The table lists the density and mean nearest-neighbour distance of 13 crystals that contain boron, calculated with PET-OMat-S in UPET 0.3.1. We obtain the mean atomic mass from the formula, not from the calculations.

```
crystal           density (g/cm³)  mean nearest-neighbour distance (Å)  mean atomic mass (u)
B3PN2 (P3m1)                 3.27                               1.6281                    15
Pt2B (Pnnm)                 16.67                               2.1634                   134
Al4BAs5 (R3m)                3.78                               2.3606                    49
ScAlB2N4 (Pm)                3.18                               1.6049                    19
LuB2C2 (P4/mbm)              7.53                               1.7375                    44
Nb4BPTe2 (P-3m1)             7.57                               2.5202                    84
ScB2N3 (P3m1)                3.55                               1.6449                    18
NiB (NiAs type)              6.77                               1.9182                    35
Al2GaB3N6 (P31m)             3.91                               1.6540                    20
Co2B (I4/mcm)                8.23                               2.1224                    43
NbBC2 (P3m1)                 5.08                               1.8388                    32
AlInBSb3 (Cc)                5.19                               2.4710                    86
Al5BPN5 (P3m1)               3.12                               1.8625                    21
```

The table shows a tendency for the mean atomic mass to increase with the mean nearest-neighbour distance. Nb4BPTe2 breaks the pattern relative to Pt2B. Its mean nearest-neighbour distance is larger (2.5202 Å against 2.1634 Å), and still its mean atomic mass is lower (84 u against 134 u). The mean nearest-neighbour distance ranges from 1.6049 Å for ScAlB2N4 to 2.5202 Å for Nb4BPTe2.

We cannot tell from such calculations whether each of these crystals can be made, and some exist only on paper.